The calculated lattice parameter c, lattice parameter b, band gap and volume per atom of a set of crystals of space group P2 that contain oxygen

The table brings together 13 crystals of space group P2 that contain oxygen and their lattice parameter c, lattice parameter b, band gap and volume per atom, every figure the result of a calculation with PBEsol, run in CP2K.

| crystal | c (Å) | b (Å) | band gap (eV) | volume per atom (Å³) |
|---|---|---|---|---|
| Y2TaNbO8 | 5.2819 | 5.41 | 3.49 | 12.067 |
| NbSiGeO6 | 5.5076 | 6.45 | 0.00 | 17.179 |
| TaNbBi2O8 | 5.4017 | 5.62 | 2.40 | 13.321 |
| La2TaNbO8 | 5.4618 | 5.69 | 3.47 | 13.643 |
| LuScTa2O8 | 5.1422 | 5.67 | 4.16 | 11.857 |
| LuScTaNbO8 | 5.1337 | 5.67 | 3.66 | 11.879 |
| Ge3SnO8 | 4.9686 | 5.51 | 1.05 | 10.232 |
| WSiGeO6 | 5.1926 | 6.43 | 0.49 | 15.826 |
| Hf2WSiO8 | 5.1174 | 5.44 | 0.00 | 10.576 |
| Sc2TaNbO8 | 5.0842 | 5.66 | 3.66 | 11.530 |
| Hf2SiSnO8 | 5.0522 | 5.50 | 3.57 | 10.871 |
| TaNbGa2O8 | 4.9692 | 5.58 | 3.19 | 10.669 |
| Hf2GeSnO8 | 5.0945 | 5.56 | 2.77 | 11.336 |

The lattice parameter c and the volume per atom move together for most of these crystals, a larger lattice parameter c generally coming with a larger volume per atom. The trend is not without exceptions. The lattice parameter c of TaNbBi2O8 is larger than that of WSiGeO6, 5.4017 Å compared with 5.1926 Å, but the volume per atom of TaNbBi2O8 is smaller: 13.321 Å³ against 15.826 Å³. A mean lattice parameter c of 5.0384 Å for the 3 crystals that contain tin compares with 5.2292 Å for all the others. Measured band gaps are usually larger than those that PBEsol predicts.